Listed below are 9 crystals of space group P2_1, each with its formation energy and maximum zone-centre phonon frequency without LO shift, all calculated with MACE-MPA-0 as implemented in MACE 0.3.16.

| crystal | formation energy (eV/atom) | max. phonon at Γ, no LO shift (cm⁻¹) |
|---|---|---|
| InNi2Sb | −0.036 | 193.94 |
| CoIrGe2 | −0.194 | 275.62 |
| CrAlCoSb | 0.030 | 305.04 |
| NbGaSi2 | −0.159 | 306.54 |
| VMnSi2 | −0.442 | 421.22 |
| NbAlO4 | −2.810 | 798.34 |
| SnSiO4 | −2.205 | 1034.54 |
| SiCO4 | −1.946 | 1208.50 |
| CsAsH2O4 | −1.538 | 2825.59 |

In general, the maximum zone-centre phonon frequency without LO shift decreases as the formation energy increases, although the correspondence is not strict. One departure concerns CsAsH2O4 and NbAlO4. With a formation energy of −1.538 eV/atom, CsAsH2O4 exceeds NbAlO4 (−2.810 eV/atom), while its maximum zone-centre phonon frequency without LO shift, at 2825.59 cm⁻¹, is higher than that of NbAlO4, at 798.34 cm⁻¹.